We calculate the volume per atom, band gap, density and lattice parameter c of 12 crystals of space group C2/m that contain oxygen. We use r2SCAN+rVV10 and run the calculations in VASP 6.6.1. The table below shows the results.

| crystal | volume per atom (Å³) | band gap (eV) | density (g/cm³) | c (Å) |
|---|---|---|---|---|
| GeSnO3 | 13.49 | 0.8 | 5.9 | 7.4505 |
| PdP6H12O4 | 12.87 | 0.0 | 2.1 | 7.0342 |
| PdGeO3 | 12.04 | 0.8 | 6.3 | 6.5538 |
| Co3PdPt2O6 | 10.19 | 0.0 | 10.4 | 6.1461 |
| PdH12N6O4 | 8.56 | 0.2 | 2.2 | 5.9428 |
| NiH12N6O4 | 7.82 | 1.7 | 2.0 | 5.7581 |
| NaVO2 | 10.15 | 0.0 | 4.3 | 5.6264 |
| NaCrO2 | 10.01 | 2.6 | 4.4 | 5.5358 |
| LiCuO2 | 9.13 | 0.6 | 4.7 | 5.5336 |
| Sn2OF2 | 17.89 | 2.6 | 5.4 | 5.0313 |
| Ge2OF2 | 15.47 | 3.4 | 4.3 | 4.7551 |
| In2Si2O7 | 11.93 | 3.6 | 5.0 | 4.7032 |

The lattice parameter c ranges from 4.7032 Å for In2Si2O7 to 7.4505 Å for GeSnO3. The lattice parameter c and the band gap tend to move in opposite directions. A larger lattice parameter c usually goes with a smaller band gap. An exception is GeSnO3 against NaVO2. Its lattice parameter c is larger (7.4505 Å against 5.6264 Å), yet its band gap is larger (0.8 eV against 0.0 eV). NiH12N6O4 and LiCuO2 also break the trend. NiH12N6O4 has the larger lattice parameter c, 5.7581 Å against 5.5336 Å. Yet its band gap is larger than that of LiCuO2, 1.7 eV against 0.6 eV. The mean lattice parameter c is 6.4192 Å for the 4 crystals that contain palladium and 5.5492 Å for all others.